For 10 crystals of space group C222 that contain oxygen, the table gives the formation energy, volume per atom and lattice parameter c as we calculate them with r2SCAN, using VASP. We add the mean atomic mass from the formula. It is not a result of the calculations.

\begin{tabular}{lrrrr}
\hline
crystal & mean atomic mass (u) & formation energy (eV/atom) & volume per atom (Å³) & c (Å) \\
\hline
HfW3O8 & 71.5 & -2.29 & 11.40 & 5.66 \\
Hf2GeO6 & 58.4 & -2.94 & 21.67 & 6.48 \\
HfVMo2O8 & 45.8 & -2.57 & 12.64 & 5.51 \\
TaNbV2O8 & 42.0 & -2.86 & 12.18 & 5.50 \\
Zr2GeO6 & 39.0 & -2.85 & 22.47 & 6.56 \\
ZrTi3O8 & 30.2 & -3.45 & 12.18 & 5.43 \\
Ti2GeO6 & 29.4 & -2.70 & 18.98 & 6.20 \\
TiV3O8 & 27.4 & -2.79 & 10.96 & 5.33 \\
Ti3VO8 & 26.9 & -3.17 & 11.32 & 5.37 \\
Ti2CO6 & 22.6 & -2.48 & 15.09 & 5.74 \\
\hline
\end{tabular}

We see volume per atom and lattice parameter c move together in most rows: a crystal with a larger volume per atom usually has a larger lattice parameter c. The tendency does not hold for TaNbV2O8 and HfW3O8. Although TaNbV2O8 has the larger volume per atom of the two, 12.18 Å³ against 11.40 Å³, its lattice parameter c of 5.50 Å is smaller than the 5.66 Å of HfW3O8.

Zr2GeO6 has the largest lattice parameter c in the table, 6.56 Å, and TiV3O8 has the smallest lattice parameter c, 5.33 Å. The 3 crystals that contain germanium have a mean lattice parameter c of 6.41 Å, the others one of 5.51 Å. Going down the group in the series Ti2GeO6 6.20 Å, Zr2GeO6 6.56 Å, Hf2GeO6 6.48 Å, the lattice parameter c changes direction along the way.